For 7 crystals of space group P4/nmm, the density, basal-plane lattice thermal conductivity at 300 K and formation energy given below were computed with UPET 0.3.1 at the PET-OMat-S+D3(BJ) level.

| crystal | density (g/cm³) | basal-plane lattice thermal conductivity at 300 K (W/(m K)) | formation energy (eV/atom) |
|---|---|---|---|
| RbCdP | 4.733 | 3.4 | −0.3411 |
| KMgSb | 3.339 | 4.7 | −0.5876 |
| RbMgSb | 3.900 | 4.1 | −0.5699 |
| KCdP | 4.051 | 3.2 | −0.3676 |
| CsMgSb | 4.383 | 2.9 | −0.5834 |
| CsCdP | 5.280 | 2.7 | −0.3537 |
| NaMgSb | 3.571 | 3.1 | −0.5022 |

The density ranges from 3.339 g/cm³ for KMgSb to 5.280 g/cm³ for CsCdP. The density generally follows the formation energy, being higher in crystals whose formation energy is higher.

This tendency is not without exceptions. Although NaMgSb has the higher formation energy (−0.5022 eV/atom against −0.5834 eV/atom for CsMgSb), its density of 3.571 g/cm³ is lower than that of CsMgSb, 4.383 g/cm³. For NaMgSb 3.571 g/cm³, KMgSb 3.339 g/cm³, RbMgSb 3.900 g/cm³, CsMgSb 4.383 g/cm³, the density follows no single direction across the steps down the group. The comparison of KMgSb with CsMgSb is instructive: the formation energy is practically equal (−0.5876 eV/atom versus −0.5834 eV/atom), while the density differs clearly (3.339 g/cm³ versus 4.383 g/cm³). Separating the 3 crystals that contain cadmium from the rest gives mean density values of 4.688 g/cm³ and 3.798 g/cm³, respectively.